Here we have 8 crystals that contain lanthanum, and for each one the table lists the density, formation energy and density of states near the Fermi level, all calculated with PBEsol in VASP 6.6.1.

| crystal | structure | density (g/cm³) | formation energy (eV/atom) | DOS within 0.2 eV of the Fermi level (states/eV per atom) |
|---|---|---|---|---|
| NaLaTa2O6 | P4/mmm | 8.053 | -2.85 | 0.3 |
| LaIrGe3 | I4mm | 9.319 | -0.77 | 0.3 |
| La3GaN4 | Pm-3m | 6.764 | -0.85 | 0.3 |
| La2PdPtSi4 | Amm2 | 7.378 | -0.83 | 0.4 |
| La2TiVO6 | Fm-3m | 6.716 | -3.19 | 0.4 |
| NaLaZn2Ag2 | Cm | 6.601 | -0.14 | 0.6 |
| CaLaMg4 | F-43m | 2.786 | -0.11 | 0.6 |
| LaNdCl6 | P-6 | 4.105 | -2.40 | 0.9 |

Of all the crystals here, LaIrGe3 gives the highest density, 9.319 g/cm³, and CaLaMg4 the lowest density, 2.786 g/cm³. On the whole, density of states near the Fermi level and density pull in opposite directions, in the sense that crystals whose density of states near the Fermi level is higher mostly have a lower density. Not every pair fits. With 0.4 states/eV per atom, La2PdPtSi4 has a higher density of states near the Fermi level than La3GaN4 (0.3 states/eV per atom), and still its density of 7.378 g/cm³ is higher than that of La3GaN4, 6.764 g/cm³. Some of these crystals exist only on paper, and calculations of this kind cannot tell whether all of them can be made.